The values below are calculated with PBEsol+DMFT in w2dynamics 1.1.5 on the bands of Quantum ESPRESSO 7.5 and cover the maximum instantaneous d-shell moment, Sommerfeld coefficient and maximum lasting d-shell moment of 11 crystals of four elements. The structures come from a prior relaxation with r2SCAN+rVV10. The calculations assume a paramagnet at 600 K. The mean atomic mass is fixed by the formula and needs no calculation.

```
crystal      structure  mean atomic mass (u)  max. instantaneous moment of a d shell (μB)  Sommerfeld coefficient γ (mJ/(K²·mol of atoms))  max. lasting moment of a d shell (μB)
TiMoSe2S2         P3m1                  61.0                                          1.8                                             0.39                                  0.056
Ti2TeSe2S         P3m1                  68.9                                          1.5                                             0.81                                  0.088
V2TeSe2S          P3m1                  69.9                                          2.0                                             5.73                                  0.829
TiMoTe2S2        P-6m2                  77.2                                          1.8                                             1.85                                  0.214
TiMoTe2S2         P3m1                  77.2                                          1.8                                             1.20                                  0.174
VMnSn2Se8          P-1                  81.3                                          3.5                                             5.55                                  3.269
ZrMoTe2S2        P-6m2                  84.4                                          1.7                                             1.74                                  0.086
Nb2Te2SeS         P3m1                  92.0                                          1.8                                             3.62                                  0.304
Mo2Te2SeS         P3m1                  93.0                                          1.8                                             0.30                                  0.092
TiPt2Te3Se3       P3m1                 117.5                                          1.5                                             1.07                                  0.232
Pt2MoTe3Se3       P3m1                 122.9                                          2.1                                             1.91                                  1.002
```

Crystals with a larger maximum lasting d-shell moment tend to have a larger Sommerfeld coefficient as well, although the trend is not strict. Compared with ZrMoTe2S2, Mo2Te2SeS has a larger maximum lasting d-shell moment (0.092 μB against 0.086 μB) but a smaller Sommerfeld coefficient (0.30 mJ/(K²·mol of atoms) against 1.74 mJ/(K²·mol of atoms)), contrary to the trend. Of all crystals listed, V2TeSe2S shows the largest Sommerfeld coefficient, at 5.73 mJ/(K²·mol of atoms), while Mo2Te2SeS shows the smallest, at 0.30 mJ/(K²·mol of atoms).